### Computed outward shift of the neighbours, defect formation energy and maximum shift of a host atom for a set of point defects in crystals that contain lithium

The table below lists the outward shift of the neighbours, defect formation energy and maximum shift of a host atom of 9 point defects in crystals that contain lithium, calculated with PET-OMat-S in UPET 0.3.1.

\begin{tabular}{lrrrrr}
\hline
crystal & crystal structure & defect & mean outward shift of neighbours (Å) & defect formation energy (eV) & max. shift of a host atom (Å) \\
\hline
Li4PbSe2I2 & P4/mmm & Pb-on-Se antisite, cell of 36 atoms & 0.19 & 4.1 & 1.50 \\
CaLiN & Pnma & Ca-on-Li antisite, cell of 24 atoms & 0.09 & 1.4 & 0.22 \\
CaLi2ZrAs4 & P4mm & As-on-Li antisite, cell of 32 atoms & 0.06 & 1.4 & 0.17 \\
LiGa3 & R-3m & Ga-on-Li antisite, −1.6\% biaxial strain in the (111) plane, cell of 36 atoms & 0.04 & 0.5 & 0.08 \\
LiGdSe2 & R-3m & Gd-on-Li antisite, cell of 28 atoms & 0.01 & -1.0 & 0.10 \\
Li3Mg2 & C2/m & Li-on-Mg antisite, cell of 35 atoms & -0.01 & -0.1 & 0.08 \\
LiMgH3 & R3c & Mg-on-Li antisite, cell of 70 atoms & -0.03 & 0.8 & 0.13 \\
Li3Sb & Fm-3m & Sb vacancy, cell of 31 atoms & -0.07 & 3.2 & 0.16 \\
LiInTe2 & P3m1 & In vacancy, cell of 35 atoms & -0.39 & 1.8 & 1.45 \\
\hline
\end{tabular}

The Pb-on-Se antisite in Li4PbSe2I2 shows the largest outward shift of the neighbours in the set, 0.19 Å, while the smallest outward shift of the neighbours, −0.39 Å, is found for the In vacancy in LiInTe2. For the crystals listed, maximum shift of a host atom and outward shift of the neighbours appear to be unrelated, at least in any clear way.